Exercise: mean nearest-neighbour distance and surface energy across films with (001) faces that contain copper

In this exercise we work with 10 films with (001) faces that contain copper, whose mean nearest-neighbour distance and surface energy were computed at the PET-OMat-S level in UPET 0.3.1.

```
crystal,crystal structure,film,mean nearest-neighbour distance (Å),surface energy (J/m²)
CuAuSn(001),I4/mmm,19.2 Å,2.739,0.636
Cu2Sb(001),P4/nmm,18.4 Å,2.609,0.561
Cu2Pt(001),I4/mmm,9.8 Å,2.574,1.638
AlCu(001),Pmmn,10.3 Å,2.570,1.296
AlCu3(001),Pmmn,9.0 Å,2.546,1.419
Zn2Cu5(001),C2/m,5.8 Å,2.486,1.537
AlCo2Cu2(001),I4/mmm,21.9 Å,2.455,1.611
Co2Cu(001),P2/m,18.2 Å,2.445,1.674
CoCu(001),P2/m,12.1 Å,2.440,1.746
Ni2Cu3(001),Immm,6.3 Å,2.431,2.417
```

- The surface energy ranges from 0.561 J/m² for Cu2Sb(001) up to 2.417 J/m² for Ni2Cu3(001).
- Surface energy and mean nearest-neighbour distance tend to move in opposite directions here, a higher surface energy mostly coming with a smaller mean nearest-neighbour distance.
- Against the tendency, Cu2Pt(001) combines a higher surface energy than AlCu3(001) (1.638 J/m² against 1.419 J/m²) with a mean nearest-neighbour distance that is larger (2.574 Å against 2.546 Å).